## Results for sheets that contain selenium: work function and energy above the bulk

Each of the 10 sheets that contain selenium in the table was calculated with PBE+D3(BJ) in GPAW, and the rows give the resulting work function and energy above the bulk.

| crystal | form | work function (eV) | energy above the bulk (J/m²) |
|---|---|---|---|
| Zr2Sn2Se7S | single layer | 5.8 | 0.387 |
| VAlSe4 | single layer | 5.5 | 0.495 |
| ZrSnTe2Se2 | 2 layers | 5.4 | 0.390 |
| NbSn2Se6 | 2 layers | 5.4 | 0.406 |
| ZrTiSe4 | 3 layers | 5.4 | 0.536 |
| TaSbSe4 | 3 layers | 5.4 | 0.461 |
| ZrHfTe2Se2 | 4 layers | 4.9 | 0.504 |
| PtSe2 | 3 layers | 4.7 | 0.738 |
| VPtTe2Se2 | 2 layers | 4.6 | 0.684 |
| CoSe | single layer | 4.2 | 0.675 |

In the energy above the bulk column, the top value is found for PtSe2 and the bottom value for Zr2Sn2Se7S, 0.738 J/m² and 0.387 J/m² respectively. Crystals with a larger work function tend to have a lower energy above the bulk. VAlSe4 and ZrSnTe2Se2 go against this tendency: VAlSe4 has the larger work function (5.5 eV against 5.4 eV), yet its energy above the bulk is higher, 0.495 J/m² against 0.390 J/m². Averaged over the 3 crystals that contain tin, the energy above the bulk is 0.394 J/m², and over the remaining ones it is 0.585 J/m².